For 16 crystals that contain carbon, the density and mean nearest-neighbour distance were calculated with PBEsol using GPAW 26.7.0, and the results are collected below. The mean atomic mass is taken from the formulas. It is not an output of the calculations.

| crystal | mean atomic mass (u) | density (g/cm³) | mean nearest-neighbour distance (Å) |
|---|---|---|---|
| BaPd2TeC (P4mm) | 98 | 7.94 | 2.5061 |
| Sc2InC (P6_3/mmc) | 54 | 5.00 | 2.5014 |
| ZrHfC2 (P4/mmm) | 73 | 9.76 | 2.3204 |
| GeSn4C3 (P-43m) | 73 | 6.50 | 2.2720 |
| Ti3AlC2 (P6_3/mmc) | 32 | 4.33 | 2.2177 |
| Zr2Nb2CN (P4mm) | 66 | 7.42 | 2.1952 |
| Ta2VC3 (Immm) | 75 | 12.00 | 2.1585 |
| Si5Ge3SnC3 (Pm) | 43 | 4.67 | 2.0804 |
| Ti4CN2 (I4/mmm) | 33 | 5.08 | 2.0687 |
| Ti7VC4 (R3m) | 36 | 4.72 | 2.0534 |
| TaMnC (I-4m2) | 83 | 11.50 | 2.0070 |
| WSiC2 (Cm) | 59 | 8.51 | 1.9092 |
| Sn3C5 (P-43m) | 52 | 6.77 | 1.8417 |
| Na3MnAsCO7 (P2_1/m) | 25 | 3.28 | 1.7560 |
| Si3C5 (P3m1) | 18 | 3.31 | 1.7320 |
| LiC (Immm) | 9 | 1.36 | 1.7267 |

Across the table, a higher mean atomic mass and a higher density generally occur together. GeSn4C3 runs against this trend: its mean atomic mass is higher than that of WSiC2 (73 u against 59 u), yet its density is lower (6.50 g/cm³ against 8.51 g/cm³). The lower density of GeSn4C3 comes from the space its atoms occupy: 18.6 Å³ per atom, against 11.5 Å³ for WSiC2. This outweighs their greater mass. The density is highest for Ta2VC3, at 12.00 g/cm³, and lowest for LiC, at 1.36 g/cm³.